This table collects calculated Young's modulus and Poisson's ratio for 11 crystals that contain ruthenium, obtained with PET-OMAD-S in UPET 0.3.1. The mean atomic mass was not calculated with the method above. It follows from the chemical formula.

| crystal | structure | Young's modulus (GPa) | Poisson's ratio | mean atomic mass (u) |
|---|---|---|---|---|
| RuTeSe | Pmn2_1 | 155.8 | 0.283 | 102.5 |
| TiAgPtRu | F-43m | 76.5 | 0.437 | 113.0 |
| NiIrRu2 | P-6m2 | 377.9 | 0.292 | 113.3 |
| ZnRu2Si | P4/mmm | 248.9 | 0.304 | 73.9 |
| RuB2 | Fddd | 447.3 | 0.246 | 40.9 |
| Ga2CoRu | Heusler | 222.3 | 0.313 | 74.9 |
| ZrHfRu2Sb2 | R3m | 73.2 | 0.411 | 119.2 |
| Ta2NbRu3 | P4/mmm | 181.0 | 0.366 | 126.3 |
| CoRuSi2 | P4/mmm | 259.1 | 0.321 | 54.0 |
| CuRu | WC type | 195.7 | 0.356 | 82.3 |
| IrRu2 | CdI2 type | 567.8 | 0.217 | 131.5 |

The Poisson's ratio and the Young's modulus tend to move in opposite directions: a higher Poisson's ratio usually goes with a lower Young's modulus. CoRuSi2 and RuTeSe break the pattern. The Poisson's ratio is 0.321 for CoRuSi2 and 0.283 for RuTeSe, yet the Young's modulus of CoRuSi2, 259.1 GPa, is higher than the 155.8 GPa of RuTeSe. Among these crystals, the Young's modulus is highest for IrRu2 (567.8 GPa) and lowest for ZrHfRu2Sb2 (73.2 GPa).